In VASP, we ran HSE06 calculations on 10 crystals of space group Amm2. The table holds the resulting minimum direct gaps. The crystal structures were relaxed beforehand with PBE, a different method from the one used for these calculations. Unlike the other columns, the mean atomic mass comes straight from the formula and not from the calculations.

```
crystal	minimum direct gap (eV)	mean atomic mass (u)
BaTi2PbO6	4.11	53.6
KScTi2O6	4.64	27.6
KScSn2O6	3.31	41.7
Ba2ZrTiO6	4.65	51.0
PbTiO3	3.71	60.6
WMoO6	2.76	47.0
KLaTi2O6	3.99	37.0
KYTi2O6	4.33	32.0
SrZrO3	5.37	45.4
ZrTiGe2O6	2.56	38.0
```

- With 5.37 eV, the minimum direct gap of SrZrO3 is the largest in this table. The minimum direct gap of ZrTiGe2O6, 2.56 eV, is the smallest.
- The minimum direct gap and the mean atomic mass vary here without any evident relation to each other.
- Compare KScTi2O6 and Ba2ZrTiO6. Their minimum direct gap is almost equal, at 4.64 eV and 4.65 eV, while the mean atomic mass is 27.6 u for KScTi2O6 and 51.0 u for Ba2ZrTiO6.
- Look at the series KScTi2O6 4.64 eV, KYTi2O6 4.33 eV, KLaTi2O6 3.99 eV. One element goes down its group from left to right, and the minimum direct gap decreases every time.